Here we look at 6 point defects in crystals that contain oxygen. For each one, the table gives the outward shift of the neighbours and maximum shift of a host atom, calculated with RPBE using SIESTA.

```
crystal    crystal structure                                             defect  mean outward shift of neighbours (Å)  max. shift of a host atom (Å)
Ta2O5                   Pbam          O vacancy (site 3 of 3), cell of 27 atoms                                -0.275                           0.42
HfGeSn2O8               Cmm2          O vacancy (site 3 of 4), cell of 23 atoms                                -0.161                           0.68
Zr3HfO8                 Amm2          O vacancy (site 4 of 6), cell of 23 atoms                                -0.062                           0.10
Si5P6O25                 R-3         Si vacancy (site 3 of 3), cell of 35 atoms                                -0.032                           0.20
In5CuO8                F-43m         O vacancy (next to 4 In), cell of 27 atoms                                -0.032                           0.29
TaNbO5                  Pmm2  Nb-on-Ta antisite (5-fold site), cell of 28 atoms                                 0.004                           0.01
```

Of all the crystals in the table, the Nb-on-Ta antisite in TaNbO5 has the largest outward shift of the neighbours, at 0.004 Å, and the O vacancy in Ta2O5 has the smallest outward shift of the neighbours, at -0.275 Å. As a rule, crystals with a larger maximum shift of a host atom have a smaller outward shift of the neighbours, though the rule does not hold in every case. One exception is given by the O vacancy in In5CuO8 and the O vacancy in Zr3HfO8, with values of maximum shift of a host atom of 0.29 Å and 0.10 Å and values of outward shift of the neighbours of -0.032 Å and -0.062 Å. Here the crystal with the larger maximum shift of a host atom, the O vacancy in In5CuO8, has the larger outward shift of the neighbours.